# Crystals of space group P1 that contain phosphorus and their calculated formation energy and band gap

We take 13 crystals of space group P1 that contain phosphorus and compare their formation energy and band gap, calculated with r2SCAN using VASP. The mean atomic mass is not a calculated result. It follows directly from the formula.

| crystal | formation energy (eV/atom) | band gap (eV) | mean atomic mass (u) |
|---|---|---|---|
| Cd2GeSnAsP3 | -0.1622 | 0.745 | 73 |
| Ga6In6Sb9As2P | -0.2540 | 0.000 | 99 |
| AlIn5SbAs3PN | -0.2841 | 0.000 | 83 |
| Al4Ga2Sb3AsP2 | -0.4063 | 1.231 | 62 |
| Ga5InAs5P | -0.4374 | 0.802 | 72 |
| AlGaIn2AsP3 | -0.4645 | 1.320 | 62 |
| Al2In2As3P | -0.5065 | 1.418 | 67 |
| Al3Ga2In3As2P6 | -0.5146 | 1.485 | 56 |
| Al2Ga4As3P3 | -0.5373 | 1.701 | 54 |
| Al5InSbAs3P2 | -0.5379 | 1.681 | 55 |
| Al6GaBP8 | -0.5985 | 1.664 | 31 |
| Al3Ga5P4N4 | -0.6022 | 0.784 | 38 |
| Al5Ga2InAs2P6 | -0.6028 | 1.818 | 45 |

A higher formation energy usually comes with a higher mean atomic mass here, with some exceptions. The trend fails for Al6GaBP8 and Al5Ga2InAs2P6. Al6GaBP8 leads in formation energy, -0.5985 eV/atom to -0.6028 eV/atom, and yet its mean atomic mass of 31 u is lower than the 45 u of Al5Ga2InAs2P6. Averaged over the 10 crystals that contain aluminium, the formation energy is -0.5055 eV/atom, against -0.2845 eV/atom for the rest.